# Crystals of space group I-4m2, calculated effective hole mass and minimum direct gap

Listed are 14 crystals of space group I-4m2 with their effective hole mass and minimum direct gap, as calculated with PBE in CP2K.

| crystal | hole mass (mₑ) | minimum direct gap (eV) |
|---|---|---|
| AlIn2AsP2 | 0.133 | 0.6 |
| Al2GaAs2P | 0.207 | 1.3 |
| Cd4HgS5 | 0.226 | 0.6 |
| Al2GaAsP2 | 0.251 | 1.7 |
| MgCd4TeS4 | 0.570 | 0.6 |
| ZrSi6C7 | 0.652 | 0.8 |
| TiSnS4 | 1.151 | 0.4 |
| ScNbO4 | 1.899 | 2.2 |
| Hf2SiGeO8 | 2.579 | 4.6 |
| SiGeO4 | 2.630 | 3.5 |
| SnSiO4 | 2.815 | 2.2 |
| Hf2SiSnO8 | 3.099 | 3.4 |
| ZrHfTiSiO8 | 3.869 | 3.6 |
| Hf2TiSiO8 | 3.893 | 3.6 |

The largest minimum direct gap is found for Hf2SiGeO8 and the smallest minimum direct gap for TiSnS4, at 4.6 eV and 0.4 eV. A larger effective hole mass generally goes with a larger minimum direct gap in this set. TiSnS4 departs from this. Its effective hole mass is larger than that of Al2GaAs2P (1.151 mₑ against 0.207 mₑ), yet its minimum direct gap is smaller (0.4 eV against 1.3 eV). Averaged over the 7 crystals that contain oxygen, the minimum direct gap is 3.3 eV. For the rest it is 0.9 eV.